Using GPAW 26.7.0 at the PBE+D3(BJ) level, the band gap and energy above the bulk were worked out for 15 sheets that contain antimony, as the table shows.

```
crystal               form  band gap (eV)  energy above the bulk (J/m²)
SrSbSe3           2 layers          1.321                         0.267
ScBi2SbTe6        2 layers          0.573                         0.469
Bi2Sb2TeSe4S      2 layers          0.341                         0.417
InSbTe3       single layer          0.284                         0.463
Ga2Sb4Te3Se6      2 layers          0.266                         0.470
In2Sb2Te3S3       2 layers          0.213                         0.368
InSb3Te6          2 layers          0.192                         0.476
VSbC2             4 layers          0.000                         0.474
Sb4Te3Se2S        3 layers          0.000                         0.484
GeSnSb4Se8        2 layers          0.000                         0.444
GeSnSb4Te8        2 layers          0.000                         0.516
GaSbTe3           3 layers          0.000                         0.528
ScSbTe2S          3 layers          0.000                         0.905
TiZnSb2           3 layers          0.000                         0.580
SbAsP2            3 layers          0.000                         0.723
```

No crystal in the table exceeded the energy above the bulk of ScSbTe2S, which came to 0.905 J/m², and none fell below the 0.267 J/m² of SrSbSe3. The band gap and the energy above the bulk tended to move in opposite directions in this table.

One exception was InSb3Te6 compared with GeSnSb4Se8. Its band gap was larger, at 0.192 eV versus 0.000 eV, but its energy above the bulk, at 0.476 J/m², was higher than the 0.444 J/m² of GeSnSb4Se8. Among the 5 crystals that contain selenium, the energy above the bulk averaged 0.416 J/m², against 0.550 J/m² among the rest.